For 11 crystals of space group P3m1 that contain carbon, the formation energy, lattice parameter a and density were calculated with PBEsol, using VASP 6.6.1. The results are given in the table below.

| crystal | formation energy (eV/atom) | a (Å) | density (g/cm³) |
|---|---|---|---|
| Ti2MoCN2 | −1.21 | 2.998 | 6.648 |
| ZrMoCS | −0.87 | 3.330 | 6.950 |
| ZrTaCN | −0.83 | 3.063 | 10.555 |
| HfHgCO | −0.59 | 3.603 | 10.117 |
| NbVC | −0.49 | 2.999 | 7.044 |
| Ti2TaSi3C6 | −0.11 | 3.186 | 5.103 |
| HfV2SiC4 | 0.00 | 3.330 | 6.277 |
| NbSi5Ge3C3 | 0.14 | 2.994 | 4.677 |
| Si5PbC6 | 0.17 | 3.177 | 5.055 |
| W2Si3C5 | 0.20 | 3.083 | 7.524 |
| TiSn2C3 | 1.06 | 3.107 | 6.228 |

At the upper end of the lattice parameter a values is HfHgCO, with 3.603 Å. At the lower end is NbSi5Ge3C3, with 2.994 Å. The density does not follow the lattice parameter a in any clear way across this set. The lattice parameter a of ZrTaCN (3.063 Å) is close to that of W2Si3C5 (3.083 Å), but the density is clearly different, at 10.555 g/cm³ against 7.524 g/cm³.